## Crystals that contain gallium with their computed density, formation energy and minimum direct gap

For 13 crystals that contain gallium, the table gives the density, formation energy and minimum direct gap. These are calculated values, obtained with r2SCAN+rVV10 in the unnamed plane-wave code. Keep in mind that the mean atomic mass is simply worked out from the formula and is not an output of the calculations.

```
crystal      structure  density (g/cm³)  formation energy (eV/atom)  minimum direct gap (eV)  mean atomic mass (u)
GaB2As2P          Amm2             3.77                       0.272                      0.6                    45
GaBAs2           P-6m2             4.20                       0.561                      0.8                    58
AlGaBN3           P3m1             4.49                      -0.922                      3.8                    25
Na2GaCoO4         C2/m             5.14                      -1.860                      2.0                    30
GaInP2            P3m1             4.50                      -0.386                      1.1                    62
LaGaIn2O6           R3             7.10                      -2.390                      2.8                    53
Ga2BrN           P-6m2             4.60                      -0.275                      0.9                    58
Al2GaSbAs2        P3m1             4.43                      -0.397                      0.3                    66
Sc3GaInN5          R3m             5.80                      -1.379                      2.1                    39
LaGaBi2O6           R3             8.23                      -2.039                      3.0                    72
TaGaO4            P2/c             8.28                      -2.745                      4.3                    52
Ga8Te2Se3S3       P3m1             4.80                      -0.619                      1.0                    72
GaInN2            P3m1             6.61                      -0.348                      0.7                    53
```

There is a general tendency for a higher formation energy to go with a lower density. Do not expect it to hold for every pair. Compare GaInN2 with AlGaBN3. The formation energy is -0.348 eV/atom for GaInN2 and -0.922 eV/atom for AlGaBN3, so GaInN2 has the higher formation energy. Even so, its density is higher: 6.61 g/cm³ against 4.49 g/cm³. Likewise, Ga2BrN has a higher formation energy than Al2GaSbAs2 (-0.275 eV/atom and -0.397 eV/atom), while its density of 4.60 g/cm³ is higher than the 4.43 g/cm³ found for Al2GaSbAs2. Among these crystals, 4 contain oxygen. Their mean density is 7.19 g/cm³, while the rest have a mean density of 4.80 g/cm³.